Using VASP 6.6.1 and TM, we obtained the density, band gap and volume per atom of 8 crystals of space group P-4m2, listed in the table that follows. The mean atomic mass is not produced by the calculations but is fixed by the formula.

```
crystal      density (g/cm³)  band gap (eV)  volume per atom (Å³)  mean atomic mass (u)
MgCdS2                  3.52            2.3                 23.69                  50.2
In2Au2SnSb              9.90            0.0                 24.17                 144.0
Si2GeC                  3.96            0.0                 14.77                  35.2
HgZnTe2                 6.94            0.4                 31.16                 130.3
HgPbSe2                 6.93            0.7                 33.87                 141.4
Ga3AuAs2Se2             6.33            0.0                 23.42                  89.2
B2AsP                   4.25            1.0                 12.44                  31.9
Ga2BiSb                 6.58            0.0                 29.65                 117.5
```

The volume per atom ranges from 12.44 Å³ for B2AsP to 33.87 Å³ for HgPbSe2. On the whole, the volume per atom rises with the mean atomic mass. In2Au2SnSb and HgZnTe2 run against this pattern. In2Au2SnSb has the higher mean atomic mass (144.0 u vs. 130.3 u), and still its volume per atom, 24.17 Å³, is smaller than the 31.16 Å³ found for HgZnTe2. In2Au2SnSb and HgPbSe2 have almost the same mean atomic mass (144.0 u and 141.4 u) but a clearly different volume per atom: 24.17 Å³ against 33.87 Å³.